**Calculated distance to the site's neighbours, substitution energy and change in volume per atom for point defects in crystals that contain magnesium**

The data set contains 19 point defects in crystals that contain magnesium. For each, the distance to the site's neighbours, substitution energy and change in volume per atom were calculated with SevenNet-0, using SevenNet 0.13.0.

| crystal | crystal structure | defect | mean distance to neighbours (Å) | substitution energy (eV) | change in volume (%) |
|---|---|---|---|---|---|
| LiMg7 | P-6m2 | Ag-doped, cell of 24 atoms | 3.08 | -0.4 | -2.467 |
| Mg3ZnHg2S6 | P3m1 | Li-doped, cell of 36 atoms | 2.41 | -1.6 | -1.424 |
| Li2Mg3As2S | P4/mmm | Si-doped, cell of 32 atoms | 2.77 | 1.6 | -0.321 |
| MgCd4O5 | C2/m | In-doped, cell of 30 atoms | 2.24 | -0.6 | 0.160 |
| MgZn4Te5 | R3m | Sb-doped, cell of 30 atoms | 2.63 | 0.9 | 0.209 |
| MgCu2GeTe4 | I-42m | Pd-doped, cell of 32 atoms | 2.65 | -0.3 | 0.413 |
| Mg2Zn3S5 | R3m | In-doped, cell of 40 atoms | 2.51 | 1.9 | 0.706 |
| MgCuO2 | P2_1/m | Ag-doped, cell of 32 atoms | 2.38 | 1.0 | 0.932 |
| Mg5Te3Se2 | R-3m | Hg-doped, cell of 30 atoms | 3.00 | 2.0 | 1.023 |
| MgIn3Pt2 | R3m | Au-doped, cell of 24 atoms | 2.86 | 0.6 | 1.132 |
| MgRuSn4 | I4/mcm | Pt-doped, cell of 24 atoms | 2.91 | -0.7 | 1.306 |
| SrMg2As2 | P-3m1 | Sb-doped, −3% biaxial strain in the (0001) plane, cell of 30 atoms | 2.87 | 1.8 | 1.543 |
| MgNi | CsCl type | Au-doped, cell of 32 atoms | 2.75 | -1.0 | 2.054 |
| Mg2ZnO3 | P-3m1 | F-doped, +3% biaxial strain in the (0001) plane, cell of 24 atoms | 2.29 | 1.1 | 2.074 |
| Mg2ZnCdS4 | I-42m | Sb-doped, +1.2% biaxial strain in the (001) plane, cell of 32 atoms | 2.69 | 2.0 | 2.566 |
| MgZn5O6 | P31m | Cl-doped, cell of 36 atoms | 2.40 | 1.9 | 3.529 |
| MgSb2O6 | P4_2/mnm | Cl-doped, cell of 36 atoms | 2.36 | 3.3 | 4.078 |
| Mg2SiO4 | spinel | Sb-doped, cell of 28 atoms | 2.00 | 5.1 | 6.411 |
| MgO | rock salt | Sb-doped, cell of 32 atoms | 2.32 | 7.9 | 6.890 |

In general, a larger change in volume per atom is accompanied by a higher substitution energy, with some exceptions. One case that departs from this is Au-doped MgNi, whose change in volume per atom of 2.054 % exceeds the -0.321 % of Si-doped Li2Mg3As2S, while its substitution energy of -1.0 eV is lower than the 1.6 eV of Si-doped Li2Mg3As2S. Another exception is found for Pt-doped MgRuSn4 and Sb-doped MgZn4Te5. Of the two, Pt-doped MgRuSn4 has the larger change in volume per atom, at 1.306 % against 0.209 %, while its substitution energy (-0.7 eV) is lower than that of Sb-doped MgZn4Te5 (0.9 eV).

Defect energies are given for neutral defects, with atoms exchanged with the pure elements.